Calculated reflectance at 589 nm and refractive index at 193 nm for crystals of three elements

Calculated with LAK in VASP, the reflectance at 589 nm and refractive index at 193 nm of 8 crystals of three elements are collected in the table below. Structures used here come from an earlier relaxation with r2SCAN.

```
crystal             reflectance at 589 nm (%)  refractive index at 193 nm
Fe2CoGe (F-43m)                          57.9                       2.126
Ta3NbAl12 (Im-3m)                        66.1                       1.852
Ti3Bi4O12 (I4/mmm)                       21.1                       2.600
Fe2CoSi (F-43m)                          58.4                       2.118
Ti3NbAl12 (Im-3m)                        43.7                       1.521
Ag3Au3Sn2 (Pmm2)                         73.7                       1.105
Al3Ga5C6 (Pm)                            25.7                       2.405
ZrHf2N2 (R3m)                            47.7                       2.445
```

- Reflectance at 589 nm and refractive index at 193 nm tend to move in opposite directions here: a higher refractive index at 193 nm mostly comes with a lower reflectance at 589 nm.
- Against the tendency, Fe2CoGe has a higher refractive index at 193 nm than Ti3NbAl12 (2.126 against 1.521) and still a reflectance at 589 nm that is higher, 57.9 % against 43.7 %.
- Of all entries, Ag3Au3Sn2 has the highest reflectance at 589 nm, at 73.7 %, and Ti3Bi4O12 the lowest, at 21.1 %.
- Al3Ga5C6 and ZrHf2N2 have nearly the same refractive index at 193 nm (2.405 and 2.445) but clearly different reflectance at 589 nm, 25.7 % against 47.7 %.